This table records the maximum atomic spin moment and substitution energy calculated for 6 point defects in crystals that contain lithium. ABINIT 10.8.3 was used with PBEsol throughout.

```
crystal    crystal structure                      defect  max. spin moment of an atom (μB)  substitution energy (eV)
LiInO2                  R-3m   N-doped, cell of 28 atoms                               0.6                      4.96
Li2SiO3               Cmc2_1  In-doped, cell of 36 atoms                               0.3                      7.52
LiF                rock salt  Cd-doped, cell of 32 atoms                               0.2                      6.08
Li2TaNbO6                 R3  Pd-doped, cell of 40 atoms                               0.7                      5.30
Li2TaSbO6                 R3  Mo-doped, cell of 40 atoms                               0.6                      3.96
LiTaO3                   R3c  Zr-doped, cell of 40 atoms                               0.1                      1.57
```

- No clear relation between the maximum atomic spin moment and the substitution energy was seen in this table.
- A mean substitution energy of 3.61 eV was found for the 3 crystals that contain tantalum, compared with 6.19 eV for the remaining ones.
- The calculated substitution energy was highest for In-doped Li2SiO3 (7.52 eV) and lowest for Zr-doped LiTaO3 (1.57 eV).

Only neutral defects were considered, and their energies assumed exchange of atoms with the pure elements.